## Point defects in crystals that contain oxygen: defect formation energy and gap between filled and empty levels

The table below gives the defect formation energy and gap between filled and empty levels of 9 point defects in crystals that contain oxygen, calculated with LDA in VASP.

```json
[
  {"crystal": "HfO2", "crystal structure": "P4_2/mnm", "defect": "O vacancy, cell of 23 atoms", "defect formation energy (eV)": 7.658, "gap between filled and empty levels (eV)": 0.9},
  {"crystal": "TiO2", "crystal structure": "Pbcn", "defect": "O interstitial, cell of 25 atoms", "defect formation energy (eV)": 6.811, "gap between filled and empty levels (eV)": 2.4},
  {"crystal": "ZrSiO4", "crystal structure": "I4_1/amd", "defect": "O vacancy, cell of 35 atoms", "defect formation energy (eV)": 6.185, "gap between filled and empty levels (eV)": 2.6},
  {"crystal": "Cs4WSeO6", "crystal structure": "P3", "defect": "Cs vacancy (site 1 of 4), cell of 35 atoms", "defect formation energy (eV)": 3.559, "gap between filled and empty levels (eV)": 0.0},
  {"crystal": "ZrPbBi2O6", "crystal structure": "R3", "defect": "Bi vacancy (site 2 of 2), cell of 29 atoms", "defect formation energy (eV)": 3.340, "gap between filled and empty levels (eV)": 0.0},
  {"crystal": "LaTaO4", "crystal structure": "Cmc2_1", "defect": "La interstitial, cell of 25 atoms", "defect formation energy (eV)": 2.575, "gap between filled and empty levels (eV)": 0.0},
  {"crystal": "Al3GaO6", "crystal structure": "R3", "defect": "Li interstitial, cell of 41 atoms", "defect formation energy (eV)": 2.261, "gap between filled and empty levels (eV)": 0.0},
  {"crystal": "SiGe2SnO8", "crystal structure": "C2/m", "defect": "Sn-on-Ge antisite, cell of 36 atoms", "defect formation energy (eV)": 0.657, "gap between filled and empty levels (eV)": 2.4},
  {"crystal": "La3YO6", "crystal structure": "Cm", "defect": "Y-on-La antisite (site 2 of 3), cell of 30 atoms", "defect formation energy (eV)": -0.332, "gap between filled and empty levels (eV)": 3.8}
]
```

Across these crystals, the gap between filled and empty levels and the defect formation energy vary without any clear relation to each other. Of the crystals in the table, the O vacancy in HfO2 has the highest defect formation energy, at 7.658 eV, and the Y-on-La antisite in La3YO6 has the lowest defect formation energy, at -0.332 eV.